This table records the mean nearest-neighbour distance and surface energy calculated for 7 films with (010) faces. UPET 0.3.1 was used with PET-OMat-S throughout.

<table>
<tr><th>crystal</th><th>crystal structure</th><th>film</th><th>mean nearest-neighbour distance (Å)</th><th>surface energy (J/m²)</th></tr>
<tr><td>NaAlO2(010)</td><td>Pna2_1</td><td>7.1 Å</td><td>1.862</td><td>1.4</td></tr>
<tr><td>AlGa3PN3(010)</td><td>Cm</td><td>8.3 Å</td><td>1.961</td><td>0.8</td></tr>
<tr><td>ScInN2(010)</td><td>C2/m</td><td>6.5 Å</td><td>2.128</td><td>1.8</td></tr>
<tr><td>GaIn2As3(010)</td><td>Imm2</td><td>12.6 Å</td><td>2.564</td><td>0.5</td></tr>
<tr><td>ZrPtSi(010)</td><td>Pnma</td><td>3.9 Å</td><td>2.586</td><td>2.1</td></tr>
<tr><td>Al3Cu(010)</td><td>C2/m</td><td>8.4 Å</td><td>2.625</td><td>1.0</td></tr>
<tr><td>NbAl(010)</td><td>Cmmm</td><td>19.3 Å</td><td>2.796</td><td>1.6</td></tr>
</table>

No crystal in the table had a surface energy above that of ZrPtSi(010), which was 2.1 J/m², or below that of GaIn2As3(010), which was 0.5 J/m². The surface energies did not follow the mean nearest-neighbour distances in any clear way. Similar mean nearest-neighbour distances did not mean similar surface energies. GaIn2As3(010) and ZrPtSi(010) had mean nearest-neighbour distances of 2.564 Å and 2.586 Å but surface energies of 0.5 J/m² and 2.1 J/m².